### Calculated density of states near the Fermi level, surface energy and mean nearest-neighbour distance of films with (10-10) faces

This table contains calculated density of states near the Fermi level, surface energy and mean nearest-neighbour distance for 9 films with (10-10) faces. Method: r2SCAN. Program: unnamed code.

| crystal | crystal structure | film | DOS within 0.2 eV of the Fermi level (states/eV per atom) | surface energy (J/m²) | mean nearest-neighbour distance (Å) |
|---|---|---|---|---|---|
| ZrTa2N3(10-10) | P-62m | 4.6 Å | 0.350 | 3.2 | 1.9905 |
| NbC(10-10) | NiAs type | 21.6 Å | 0.429 | 2.6 | 2.2164 |
| ZrN(10-10) | NiAs type | 11.1 Å | 0.380 | 2.2 | 2.2498 |
| TiS(10-10) | NiAs type | 5.6 Å | 0.536 | 0.9 | 2.4227 |
| HfGaNi(10-10) | P-62m | 17.6 Å | 0.433 | 2.4 | 2.5382 |
| Pd2Te3(10-10) | R-3 | 8.1 Å | 0.523 | 0.5 | 2.6205 |
| Ir3W(10-10) | P6_3/mmc | 9.5 Å | 0.567 | 3.1 | 2.6616 |
| BaCu(10-10) | P6_3/mmc | 7.7 Å | 0.720 | 0.6 | 2.8019 |
| La2Sn(10-10) | P6_3/mmc | 19.7 Å | 0.951 | 0.8 | 3.1566 |

- The table shows a tendency for the mean nearest-neighbour distance to be larger in crystals whose density of states near the Fermi level is higher.
- An exception is NbC(10-10): its density of states near the Fermi level is higher than that of ZrN(10-10) (0.429 states/eV per atom against 0.380 states/eV per atom), but its mean nearest-neighbour distance is smaller (2.2164 Å against 2.2498 Å).
- Of all entries, La2Sn(10-10) has the largest mean nearest-neighbour distance, 3.1566 Å, and ZrTa2N3(10-10) the smallest mean nearest-neighbour distance, 1.9905 Å.